### Effective electron mass and band gap of crystals that contain scandium

This table gives calculated values of the effective electron mass and band gap for 16 crystals that contain scandium. The calculations used LAK as implemented in VASP 6.6.1. All structures used here had previously been relaxed with PBE. Mean atomic masses are given for reference. They follow from the chemical formulas and are not results of the calculations.

| crystal | structure | mean atomic mass (u) | electron mass (mₑ) | band gap (eV) |
|---|---|---|---|---|
| ScGaSnO5 | P2/m | 39.17 | 0.38 | 2.89 |
| ScTa2AlO8 | Imm2 | 46.82 | 0.99 | 3.43 |
| Y2Sc4GaN7 | R3m | 37.53 | 0.34 | 0.81 |
| ScAlInN3 | Cm | 38.13 | 0.27 | 2.41 |
| Sc2Al3GaN6 | P-1 | 27.05 | 0.44 | 2.18 |
| LaY2ScO6 | P3m1 | 45.77 | 1.29 | 4.07 |
| Sc2AlInO6 | Cm | 32.77 | 0.43 | 3.97 |
| Sc2TaNbO8 | C2 | 40.98 | 2.28 | 3.86 |
| La2ScAl3O9 | Cmmm | 36.51 | 0.98 | 2.66 |
| Y2Sc3N5 | I4/mmm | 38.27 | 0.27 | 0.62 |
| Y2Sc4AlN7 | R3m | 34.48 | 0.30 | 0.66 |
| YSc2InN4 | I-4m2 | 43.71 | 0.37 | 1.40 |
| LuSc2AlO6 | P4/mmm | 38.79 | 0.81 | 0.49 |
| YSc2AlN4 | P2/m | 32.73 | 0.30 | 0.95 |
| ScNbO4 | Cmmm | 33.64 | 0.89 | 2.59 |
| LaYSc2O6 | R32 | 41.37 | 0.94 | 4.71 |

There is a tendency for a larger band gap to go with a larger effective electron mass. ScAlInN3 and LuSc2AlO6 go against this tendency. The band gap of ScAlInN3 is larger (2.41 eV against 0.49 eV), while its effective electron mass is smaller: 0.27 mₑ against 0.81 mₑ. A mean effective electron mass of 1.00 mₑ is found for the 9 crystals that contain oxygen, against 0.33 mₑ for all other entries.